### Crystals that contain lutetium: volume per atom, formation energy and density

The following values of the volume per atom, formation energy and density refer to 10 crystals that contain lutetium and were obtained from PBE calculations performed with CP2K. Calculations of this kind do not establish whether all of these crystals can be made, and some of them exist only on paper.

```
crystal       structure  volume per atom (Å³)  formation energy (eV/atom)  density (g/cm³)
LuAlNiRe          F-43m                15.954                      -0.024           11.627
LuGa3        Cu3Au type                18.825                      -0.476            8.471
Lu3PdPt2Bi3        Imm2                24.982                      -0.906           12.175
LuPt2Si2         I4/mmm                17.054                      -0.940           12.099
LuYGaN3            Imm2                12.950                      -1.110            8.028
LuAlGa2O6            Cm                12.163                      -2.458            5.972
LuAlO3              R32                11.292                      -3.100            7.351
LuTaO4             C2/c                12.078                      -3.275            9.622
La2LuYO6           P3m1                15.154                      -3.358            6.987
LaLuYScO6            R3                16.151                      -3.425            5.590
```

- At the upper end of the formation energy values stands LuAlNiRe, with -0.024 eV/atom. At the lower end stands LaLuYScO6, with -3.425 eV/atom.
- The density and the formation energy tend to increase together: where the density is higher, the formation energy is mostly higher too.
- One departure from this pattern concerns Lu3PdPt2Bi3 and LuAlNiRe. The density of Lu3PdPt2Bi3 is higher (12.175 g/cm³ against 11.627 g/cm³), while its formation energy is lower (-0.906 eV/atom against -0.024 eV/atom).
- The 5 crystals that contain oxygen have a mean formation energy of -3.123 eV/atom, against -0.691 eV/atom for the remaining entries.